## Results for crystals of space group R3m that contain oxygen: volume per atom, maximum zone-centre phonon frequency without LO shift and density

This table collects calculated volume per atom, maximum zone-centre phonon frequency without LO shift and density for 9 crystals of space group R3m that contain oxygen, obtained with SevenNet-l3i5 in SevenNet. The mean atomic mass is not a calculated result but follows from the formula.

```
crystal,volume per atom (Å³),"max. phonon at Γ, no LO shift (cm⁻¹)",density (g/cm³),mean atomic mass (u)
HfTiPb2O6,13.7,780.3,8.958,74
Zn3Hg2O5,14.5,539.4,7.734,68
In2CO,17.0,623.0,6.300,64
SrHfO3,14.2,558.9,7.344,63
Zn3SiO5,11.8,997.5,4.757,34
Mg2Zn3O5,12.3,581.4,4.368,32
Zn3Al2O6,10.9,681.4,4.795,31
MgZnO2,12.3,526.0,4.096,30
Mg3AlInO6,11.8,691.3,3.968,28
```

As a tendency, the density grows with the mean atomic mass across these crystals. The tendency does not hold for In2CO and SrHfO3. With 64 u against 63 u, In2CO leads in mean atomic mass, while its density of 6.300 g/cm³ is lower than the 7.344 g/cm³ of SrHfO3.

Density is mean atomic mass divided by volume per atom. For In2CO the volume per atom is 17.0 Å³, for SrHfO3 it is 14.2 Å³. This larger volume more than offsets the heavier atoms of In2CO, which makes In2CO the less dense crystal. Averaged over the 3 crystals that contain magnesium, the density is 4.144 g/cm³, compared with 6.648 g/cm³ for the rest. The highest density in the table belongs to HfTiPb2O6 (8.958 g/cm³), the lowest to Mg3AlInO6 (3.968 g/cm³).